In the table below are the maximum zone-centre phonon frequency without LO shift and Young's modulus of 19 crystals that contain antimony. These values were not taken from elsewhere but calculated by us with PET-MAD-S 1.6 in UPET 0.3.1.

```
crystal,structure,"max. phonon at Γ, no LO shift (cm⁻¹)",Young's modulus (GPa)
BiSbTe3,Cc,164,18.96
Pb2SbBr,P4/mmm,98,19.45
Ag4SbAs,P4mm,160,21.55
VGaSb4Se10,Cm,343,27.46
K2Mg2SbP,P3m1,315,31.32
BaSb2,P6/mmm,103,31.88
Ge4Sb2IBr,Cm,171,43.34
GaSb,rock salt,105,59.22
Ga2InSb3,P3m1,212,63.16
In2SbP,Pmn2_1,308,64.32
Ga5InSb6,Cm,217,71.29
Al5InSb4As2,P3m1,359,71.96
GaInSbAs,P3m1,238,72.17
Al3Sb2As,P3m1,355,78.15
Ga5Sb4As,R3m,256,79.30
Al2SbP,P3m1,404,85.41
Al2Ga3Sb3As2,R3m,362,86.34
AlGaSbP,Pmm2,392,89.86
Al3Ga2SbAs4,R3m,381,95.42
```

On the whole, crystals with a higher maximum zone-centre phonon frequency without LO shift also tend to have a higher Young's modulus, although the trend is not without exceptions. The comparison between VGaSb4Se10 and Ga2InSb3 runs the other way. Although the maximum zone-centre phonon frequency without LO shift of VGaSb4Se10 is higher, at 343 cm⁻¹ against 212 cm⁻¹, its Young's modulus is lower, at 27.46 GPa against 63.16 GPa. Among these crystals, Al2SbP has the highest maximum zone-centre phonon frequency without LO shift, at 404 cm⁻¹, while Pb2SbBr has the lowest, at 98 cm⁻¹. On average, the maximum zone-centre phonon frequency without LO shift is 376 cm⁻¹ among the 6 crystals that contain aluminium, compared with 207 cm⁻¹ among the rest of the table. Whether each of these crystals can be prepared is not something the calculations can answer, and a number of them exist only on paper.